What follows is a table of 18 crystals that contain cadmium. The volume per atom and density of states near the Fermi level in it were calculated at the PBE level with SIESTA.

| crystal | structure | volume per atom (Å³) | DOS within 0.2 eV of the Fermi level (states/eV per atom) |
|---|---|---|---|
| InCd2PO2 | I4/mmm | 18.2 | 0.1 |
| CdAg3 | P6_3/mmc | 18.2 | 0.2 |
| InCd2N | Cmcm | 20.2 | 0.3 |
| CdAu | NiAs type | 23.0 | 0.3 |
| CdCu | Fd-3m | 16.2 | 0.3 |
| Cd4Sb2O | I4/mmm | 23.6 | 0.3 |
| Li4Cd2SnPb | R-3m | 19.5 | 0.3 |
| Sr2GaCdBi4 | I-4m2 | 30.9 | 0.3 |
| Ba3Cd2Bi3 | P-4m2 | 39.0 | 0.4 |
| Cd2CuAuPb2 | F222 | 22.9 | 0.4 |
| Cd3Pt3Sn2 | Pmm2 | 20.2 | 0.4 |
| Zr4CdSnC2 | P-6m2 | 18.3 | 0.5 |
| Cd3Cu3P4 | P-42m | 19.7 | 0.5 |
| K4Cd2CS2 | P4/mmm | 27.9 | 0.5 |
| CdNiS2 | R3m | 20.9 | 0.7 |
| Ca4Li2CdHg | R-3m | 27.4 | 0.9 |
| Ca4Li2CdAg | R-3m | 27.9 | 0.9 |
| CdNiPt2 | C2/m | 15.4 | 1.1 |

In this table I can't see any clear relation between density of states near the Fermi level and volume per atom. Of all the entries, CdNiPt2 has the smallest volume per atom (15.4 Å³), while Ba3Cd2Bi3 has the largest (39.0 Å³).

PBE usually gives volumes slightly larger than measured, and so densities slightly too low.